## Calculated densities of states near the Fermi level for crystals of space group R-3m that contain nitrogen

The rows hold 6 crystals of space group R-3m that contain nitrogen. Their densities of states near the Fermi level are calculated values, obtained with WC in SIESTA. All crystal structures had been relaxed with PBEsol before these calculations. Mean atomic mass comes from the formula alone, not from the calculations.

| crystal | mean atomic mass (u) | DOS within 0.2 eV of the Fermi level (states/eV per atom) |
|---|---|---|
| Hf5CN4 | 96 | 0.29 |
| Ti2CN | 30 | 0.32 |
| Ti4NbN5 | 35 | 0.43 |
| ZrMoN2 | 54 | 0.54 |
| Mo2N | 69 | 0.56 |
| Ru2N | 72 | 1.00 |

Across these rows, mean atomic mass and density of states near the Fermi level vary without a clear pattern. At the top for density of states near the Fermi level stands Ru2N, with 1.00 states/eV per atom. At the bottom stands Hf5CN4, with 0.29 states/eV per atom.